Table of computed minimum direct gaps for crystals that contain caesium

Calculations with revPBE in GPAW 26.7.0 provided the minimum direct gaps of the 11 crystals that contain caesium collected in the following table. Prior to these calculations, the structures were relaxed with PBE. The column for mean atomic mass is derived from the composition of each crystal rather than from the calculations.

| crystal | structure | mean atomic mass (u) | minimum direct gap (eV) |
|---|---|---|---|
| Cs2NaAuCl6 | I4/mmm | 70 | 1.138 |
| Cs2LaAgCl6 | Fm-3m | 73 | 3.609 |
| Cs2O | R-3m | 94 | 1.151 |
| Cs2BrCl | P4/mmm | 95 | 4.704 |
| Cs4BaBr6 | R-3c | 104 | 4.547 |
| Cs2SnPbBr6 | P4/mmm | 107 | 1.121 |
| Cs3KAg2Sb2 | Pm | 112 | 1.181 |
| Cs2TlBiBr6 | Fm-3m | 116 | 1.766 |
| Cs2SnI4Br2 | I4/mmm | 117 | 0.501 |
| Cs2NaPb3I9 | P-3m1 | 137 | 1.511 |
| Cs2RbPb3I9 | P-3m1 | 141 | 1.468 |

The largest minimum direct gap in the table belongs to Cs2BrCl, with 4.704 eV. The smallest minimum direct gap is that of Cs2SnI4Br2, with 0.501 eV. No evident connection between the minimum direct gap and the mean atomic mass can be discerned in these data. Cs2NaAuCl6 and Cs2SnPbBr6 have nearly the same minimum direct gap, 1.138 eV and 1.121 eV, yet their mean atomic masses differ clearly, at 70 u and 107 u. Among the crystals in the table, 3 contain chlorine. Their mean minimum direct gap is 3.150 eV, compared with 1.656 eV for the remainder.